Table of band gaps for crystals of space group I4_1/amd

This table gives calculated values of the band gaps for 9 crystals of space group I4_1/amd, obtained with revTPSS in VASP. The structures were not relaxed with the method used here but were obtained earlier with PBE. The mean atomic mass follows from the formula of each crystal and therefore does not depend on the calculations.

\begin{tabular}{lrr}
\hline
crystal & mean atomic mass (u) & band gap (eV) \\
\hline
ZrO2 & 41.1 & 4.0 \\
ZrS2 & 51.8 & 0.4 \\
ZrSiO4 & 30.6 & 4.7 \\
SrCu2O2 & 49.3 & 1.8 \\
ZrC2 & 38.4 & 0.0 \\
MgO2 & 18.8 & 0.0 \\
ZrH2 & 31.1 & 0.0 \\
TiO2 & 26.6 & 2.2 \\
Cu2Te & 84.9 & 0.0 \\
\hline
\end{tabular}

Sorted by mean atomic mass, the crystals show no systematic order in band gap. Similar mean atomic masses do not imply similar band gaps. ZrSiO4 has a mean atomic mass of 30.6 u and ZrH2 one of 31.1 u, yet their band gaps are 4.7 eV and 0.0 eV.